**Calculated volume per atom, band gap and maximum atomic spin moment for crystals that contain bromine**

For 6 crystals that contain bromine I calculated the volume per atom, band gap and maximum atomic spin moment with PBEsol, using the unnamed plane-wave code, and collected the results below. The mean atomic mass column isn't a calculated result. It follows directly from the formula.

| crystal | structure | volume per atom (Å³) | band gap (eV) | max. spin moment of an atom (μB) | mean atomic mass (u) |
|---|---|---|---|---|---|
| VAsBr | Cmmm | 20.71 | 0.0 | 1.5 | 68.59 |
| CaMnSbBr | Pmm2 | 27.42 | 0.0 | 4.3 | 74.17 |
| K2OsBr6 | Fm-3m | 29.53 | 0.0 | 1.2 | 83.09 |
| Na2OsBr6 | Fm-3m | 28.10 | 0.0 | 1.1 | 79.51 |
| CsRbCuBr4 | I-4m2 | 37.55 | 0.2 | 0.4 | 85.93 |
| CsVBr3 | P6_3/mmc | 30.73 | 0.2 | 2.5 | 84.71 |

Volume per atom and mean atomic mass put the crystals in an identical order, without a single swap. CsRbCuBr4 has the largest volume per atom in the table at 37.55 Å³, and VAsBr the smallest at 20.71 Å³.